We calculated the substitution energy and density of states near the Fermi level of 13 point defects in crystals that contain arsenic with PBEsol, using GPAW, and list them in the table.

```
crystal    crystal structure                      defect  substitution energy (eV)  DOS within 0.4 eV of the Fermi level (states/eV per atom)
CdGeAsP                  R3m  Se-doped, cell of 28 atoms                     −0.92                                                      0.346
CuAsS                   Pnma  Si-doped, cell of 24 atoms                     −0.30                                                      0.189
Ag3As                 P6_3cm  Ge-doped, cell of 24 atoms                     −0.22                                                      0.232
SiAs2                   Pa-3  Se-doped, cell of 24 atoms                     −0.13                                                      0.213
RbFe2As2              I4/mmm   K-doped, cell of 25 atoms                     −0.01                                                      0.770
AlNi4As3               P-6m2  Ge-doped, cell of 32 atoms                      0.05                                                      0.524
Ni2BiAs                P-6m2  Pb-doped, cell of 32 atoms                      0.05                                                      0.595
MgCuAs                P4/nmm  Se-doped, cell of 24 atoms                      0.13                                                      0.139
BaCu6As2              P4/mmm  Ge-doped, cell of 36 atoms                      0.65                                                      0.315
LiFeAs                P4/nmm  Ni-doped, cell of 24 atoms                      0.97                                                      0.643
ZrCuSiAs              P4/nmm  Ta-doped, cell of 32 atoms                      1.61                                                      0.234
Ti2NbAs2C               P3m1  Bi-doped, cell of 24 atoms                      3.43                                                      0.606
Mg2AsH                P4/mmm   C-doped, cell of 32 atoms                      3.58                                                      0.120
```

For these crystals, there is no evident connection between the substitution energy and the density of states near the Fermi level. Among these crystals, Se-doped CdGeAsP has the lowest substitution energy, −0.92 eV, and C-doped Mg2AsH the highest, 3.58 eV.

Here the defects carry no charge, and the energies refer to exchanging atoms with the pure elements.